I ran PET-OMAD-S calculations in UPET 0.3.1 for 9 crystals of three elements and collected their density and volume per atom in the table below. Mean atomic mass is fixed by the formula, so it is not a result of these calculations.

```
crystal   structure  density (g/cm³)  volume per atom (Å³)  mean atomic mass (u)
InAgAu          R3m           12.390                  18.7                   140
La2Al2I    P6_3/mmc            5.404                  28.2                    92
CdAuGe8        Cmmm            7.242                  20.4                    89
ZrNiCu        P-62m            8.169                  14.5                    71
Mg3ZnSe4       P3m1            3.744                  25.2                    57
HfV2N3        P-3m1            9.387                   9.5                    54
WTeO6          P4cc            6.228                  13.6                    51
Zr3HfO8       I-42m            7.279                  11.0                    48
TiSnO3         Amm2            5.756                  12.4                    43
```

The data show a positive link between volume per atom and mean atomic mass, although some crystals may not follow it. I find that Mg3ZnSe4 and InAgAu break the tendency. Mg3ZnSe4 has the larger volume per atom (25.2 Å³ to 18.7 Å³), while its mean atomic mass, 57 u, is lower than that of InAgAu, 140 u.

I split the table into the 3 crystals that contain oxygen and the remainder. The mean volume per atom is 12.3 Å³ in the first group and 19.4 Å³ in the second. Of all entries, La2Al2I shows the largest volume per atom (28.2 Å³), while HfV2N3 shows the smallest volume per atom (9.5 Å³).